A table of crystals of three elements with their mean nearest-neighbour distance and elastic constant C11

Below are the mean nearest-neighbour distance and elastic constant C11 of 9 crystals of three elements. We calculated them with EAM, using LAMMPS. Bear in mind that the mean atomic mass is not a computed value. The formula fixes it.

| crystal | mean atomic mass (u) | mean nearest-neighbour distance (Å) | C11 (GPa) |
|---|---|---|---|
| Fe2Co3Pt3 (P4mm) | 109.22 | 2.5001 | 288.9 |
| Fe6Ni5Pt (P4/mmm) | 68.63 | 2.5088 | 243.8 |
| Fe2CoNi2 (R3m) | 57.60 | 2.5075 | 270.5 |
| Al9CuAg2 (P4/mmm) | 43.51 | 2.8191 | 134.5 |
| CoCu9Pt2 (P4/mmm) | 85.08 | 2.5350 | 188.8 |
| Mg2Cu3Au (R-3m) | 72.70 | 2.7177 | 135.9 |
| FeCo6Pt (Fm-3m) | 75.57 | 2.5257 | 203.8 |
| FeCoPt2 (R-3m) | 126.23 | 2.6117 | 329.2 |
| FeNi2Pd (I4/mmm) | 69.91 | 2.5788 | 179.4 |

The elastic constant C11 ranges from 134.5 GPa for Al9CuAg2 to 329.2 GPa for FeCoPt2. On the whole, a crystal with a higher elastic constant C11 has a smaller mean nearest-neighbour distance. This is a tendency, not a law.

Compare FeCoPt2 and Fe6Ni5Pt. FeCoPt2 has the higher elastic constant C11, 329.2 GPa against 243.8 GPa. But its mean nearest-neighbour distance, 2.6117 Å, is larger than the 2.5088 Å of Fe6Ni5Pt. 6 crystals in the table contain iron. Their mean elastic constant C11 is 252.6 GPa. The rest average 153.1 GPa.